The table lists the density and mean nearest-neighbour distance of 12 crystals of space group Pmmm that contain tin, all calculated with PBE in SIESTA.

```
crystal       density (g/cm³)  mean nearest-neighbour distance (Å)
V12AlSn3                  6.8                                 2.49
Ba2FeSnO6                 6.5                                 2.15
HfSi2SnO8                 6.2                                 1.91
HfSi2SnSe8                5.4                                 2.55
LiLaSnP2                  5.0                                 2.72
Mg3SnTe2Se2               4.8                                 2.91
Cs2SnPbI5Cl               4.3                                 3.34
Cs2SnPbI3Cl3              4.0                                 3.17
HfSi2SnS8                 4.0                                 2.39
Sn2BrNF4                  3.8                                 2.20
Cs2SnPbICl5               3.7                                 3.07
Sn2NClF4                  3.5                                 2.16
```

Of all entries, V12AlSn3 shows the highest density and Sn2NClF4 the lowest, with 6.8 g/cm³ and 3.5 g/cm³ respectively. In this table, the density and the mean nearest-neighbour distance show no clear relation. For HfSi2SnO8 6.2 g/cm³, HfSi2SnS8 4.0 g/cm³, HfSi2SnSe8 5.4 g/cm³, which differ only in one element taken further down its group, the density shows no steady trend.